### Minimum direct gaps of crystals of space group I4_1md

For 6 crystals of space group I4_1md, the table gives minimum direct gaps. The values come from LDA calculations run in GPAW. Before these calculations, all structures had been relaxed with r2SCAN. The column of mean atomic mass is taken from the formulas alone.

| crystal | mean atomic mass (u) | minimum direct gap (eV) |
|---|---|---|
| SiCO4 | 17.35 | 5.02 |
| TaAlO4 | 45.32 | 2.48 |
| Al2TeS2 | 49.14 | 2.75 |
| NbN | 53.46 | 0.61 |
| Ga2TeS2 | 66.23 | 2.03 |
| In2TeS2 | 84.27 | 1.41 |

SiCO4 and NbN mark the two ends of the range in minimum direct gap, with 5.02 eV and 0.61 eV. Crystals with a higher mean atomic mass mostly have a smaller minimum direct gap. Compare Al2TeS2 with TaAlO4. Al2TeS2 has the higher mean atomic mass, 49.14 u against 45.32 u, and still its minimum direct gap of 2.75 eV is larger than the 2.48 eV of TaAlO4.